# Debye temperature, mean nearest-neighbour distance and Young's modulus of crystals of space group R3m that contain germanium

This table gives calculated Debye temperature, mean nearest-neighbour distance and Young's modulus for 9 crystals of space group R3m that contain germanium. The method is PET-OMat-S, and the calculations were done in UPET 0.3.1.

```
crystal     elastic Debye temperature (K)  mean nearest-neighbour distance (Å)  Young's modulus (GPa)
Zn2CuAuGe2                         179.26                               2.5180                     45
GeTe                               197.03                               2.8404                     48
GeSe                               231.51                               2.6642                     53
GeS                                281.65                               2.5482                     57
Ca4SiGe7                           351.07                               2.7274                     90
Si7Ge4C3                           482.44                               2.1092                    132
ZnGeN2                             533.27                               1.8925                    198
Si11GeC2                           584.00                               2.1727                    144
SiGe4SnN8                          747.07                               1.9165                    370
```

At one end of the Debye temperature column stands SiGe4SnN8 with 747.07 K. At the other end stands Zn2CuAuGe2 with 179.26 K. The Debye temperature mostly follows the Young's modulus. A higher Young's modulus usually comes with a higher Debye temperature. ZnGeN2 and Si11GeC2 go against this. Although ZnGeN2 has the higher Young's modulus of the two (198 GPa and 144 GPa), its Debye temperature of 533.27 K is lower than the 584.00 K of Si11GeC2. Down the group, the Debye temperature falls at each step: GeS 281.65 K, GeSe 231.51 K, GeTe 197.03 K. Taken as a group, the 4 crystals that contain silicon have a mean Debye temperature of 541.14 K. The remaining crystals have a mean of 284.54 K.